The table below lists maximum gap near the Fermi level and maximum atomic spin moment for 16 point defects in crystals that contain sodium. All values were calculated at the PBEsol level with GPAW.

```
crystal     crystal structure                                                                 defect  max. gap near the Fermi level (eV)  max. spin moment of an atom (μB)
NaNO3                    R-3c                                            N vacancy, cell of 39 atoms                                 1.2                              0.26
NaI                 rock salt                                                               6.25% Te                                 3.0                              0.30
NaFeO2               P4_12_12                                             Ni-doped, cell of 32 atoms                                 0.7                              3.44
Na3VO4                  I-42m    Sn-doped, +2.4% biaxial strain in the (001) plane, cell of 32 atoms                                 3.4                              0.10
Na3Cr3GeO8               P2/m                             Cr vacancy (site 2 of 2), cell of 29 atoms                                 0.8                              2.57
NaInF4                   R-3m                                             Ca-doped, cell of 24 atoms                                 4.4                              0.15
NaGaS2                  I-42d                                             Mn-doped, cell of 32 atoms                                 1.0                              3.73
NaBH4                P4_2/nmc                                            H vacancy, cell of 23 atoms                                 2.6                              0.13
NaRhO2                   R-3m  Ni-doped, +0.75% biaxial strain in the (0001) plane, cell of 28 atoms                                 1.2                              1.56
NaF                 rock salt                                           Na vacancy, cell of 31 atoms                                 6.3                              0.07
K3NaCr2O8               P-3m1                                                               12.5% Br                                 2.5                              0.82
Na2PdC2                 P-3m1                      8.33% B, −1.2% biaxial strain in the (0001) plane                                 0.4                              0.25
NaMnO2                    P-1                                           Mn vacancy, cell of 31 atoms                                 0.5                              3.38
NaSbO2                   C2/c                                           Sb vacancy, cell of 31 atoms                                 2.0                              0.07
Na2MgSe2                 Ibam                                             As-doped, cell of 30 atoms                                 1.3                              0.25
Na3CaYSe4               P-43m                                             Pb-doped, cell of 36 atoms                                 2.4                              0.09
```

In general, the maximum gap near the Fermi level is smaller where the maximum atomic spin moment is larger. The relation is a tendency, not a rule. Ca-doped NaInF4 and the Sb vacancy in NaSbO2 do not follow this tendency. Ca-doped NaInF4 has the larger maximum atomic spin moment (0.15 μB against 0.07 μB), but its maximum gap near the Fermi level (4.4 eV) is larger than that of the Sb vacancy in NaSbO2 (2.0 eV).